The table below lists elastic constant C11 and shear modulus for 9 crystals that contain aluminium, all calculated with SevenNet-0 in SevenNet.

\begin{tabular}{lrr}
\hline
crystal & C11 (GPa) & shear modulus (GPa) \\
\hline
ScAl3O6 (R3) & 368.3 & 106.7 \\
AlCuO2 (R-3m) & 252.0 & 70.3 \\
YAlO3 (R-3) & 276.2 & 65.9 \\
Al2CoRh (Heusler) & 211.9 & 43.5 \\
Al2Ga4AsN5 (P3m1) & 224.2 & 42.4 \\
Al3As2P (I-4m2) & 130.0 & 35.4 \\
Al2PN (P3m1) & 103.5 & 34.8 \\
AlCoRh2 (P-3m1) & 131.3 & 26.4 \\
Al4Sb3As (P-43m) & 73.2 & 19.9 \\
\hline
\end{tabular}

The highest shear modulus in the table belongs to ScAl3O6 (106.7 GPa), the lowest to Al4Sb3As (19.9 GPa). There is a clear tendency in the table for a higher elastic constant C11 to come with a higher shear modulus. Look at YAlO3 and AlCuO2 to see that the rule is not strict: YAlO3 has a higher elastic constant C11 (276.2 GPa against 252.0 GPa), but a lower shear modulus (65.9 GPa against 70.3 GPa).